## Results for crystals of space group P-6: volume per atom, effective electron mass and minimum direct gap

The following table holds the volume per atom, effective electron mass and minimum direct gap of 9 crystals of space group P-6. All values come from calculations with r2SCAN in VASP 6.6.1.

| crystal | volume per atom (Å³) | electron mass (mₑ) | minimum direct gap (eV) |
|---|---|---|---|
| Zr3Ge3N8 | 14.832 | 0.348 | 1.9 |
| Hf3Si3N8 | 13.398 | 0.439 | 2.8 |
| BaSr2Cl6 | 26.702 | 0.595 | 5.1 |
| Hf3Ge3N8 | 14.576 | 0.330 | 2.0 |
| Si3Sn3N8 | 13.134 | 0.298 | 1.9 |
| Zr3Si3N8 | 13.614 | 0.484 | 2.6 |
| LaYH6O6 | 9.350 | 0.596 | 4.3 |
| Ge3Sn3N8 | 14.332 | 0.175 | 1.2 |
| Si3Ge3N8 | 11.325 | 0.363 | 3.8 |

The largest value of the volume per atom belongs to BaSr2Cl6 (26.702 Å³) and the smallest to LaYH6O6 (9.350 Å³). We find no clear connection between the minimum direct gap and the volume per atom here.